This table holds calculated maximum gap near the Fermi level, maximum shift of a host atom and outward shift of the neighbours for 12 point defects in crystals that contain selenium. The method was r2SCAN, and the program was the unnamed code.

| crystal | crystal structure | defect | max. gap near the Fermi level (eV) | max. shift of a host atom (Å) | mean outward shift of neighbours (Å) |
|---|---|---|---|---|---|
| Zn5TeSe3S | Imm2 | Zn vacancy (site 2 of 5), cell of 29 atoms | 0.9 | 0.6 | -0.23 |
| Zn5Se2S3 | R3m | S vacancy (site 3 of 3), cell of 29 atoms | 1.7 | 0.6 | -0.22 |
| Zn3Cd4SeS6 | R3m | S vacancy (site 5 of 6), cell of 41 atoms | 1.1 | 0.7 | -0.15 |
| Zn2BeTeSe2 | P3m1 | Te vacancy, cell of 23 atoms | 1.9 | 1.4 | -0.12 |
| Zn3CdSeS3 | Cm | S vacancy (site 3 of 3), +1.6% biaxial strain in the (001) plane, cell of 31 atoms | 1.7 | 1.1 | -0.10 |
| Pb3SeS2 | C2/m | S vacancy (site 1 of 3), cell of 35 atoms | 0.4 | 0.1 | -0.06 |
| W2MoSeS5 | – | S vacancy (site 3 of 5), sheet, cell of 26 atoms | 0.9 | 0.1 | -0.02 |
| TaCu3Se4 | P-43m | Cu vacancy, cell of 31 atoms | 1.8 | 0.0 | 0.02 |
| MgCdSe2 | R3m | Cd-on-Mg antisite, cell of 28 atoms | 1.8 | 0.1 | 0.07 |
| Cd6SeS5 | P3m1 | Se-on-S antisite (site 5 of 5), cell of 36 atoms | 1.3 | 0.1 | 0.09 |
| Zn4SeS3 | P-43m | Se-on-S antisite, cell of 32 atoms | 2.4 | 0.1 | 0.09 |
| CdHg2Se3 | P3m1 | Hg-on-Se antisite (next to 4 Hg), cell of 24 atoms | 0.4 | 0.6 | 0.15 |

No clear trend links the maximum gap near the Fermi level to the outward shift of the neighbours here.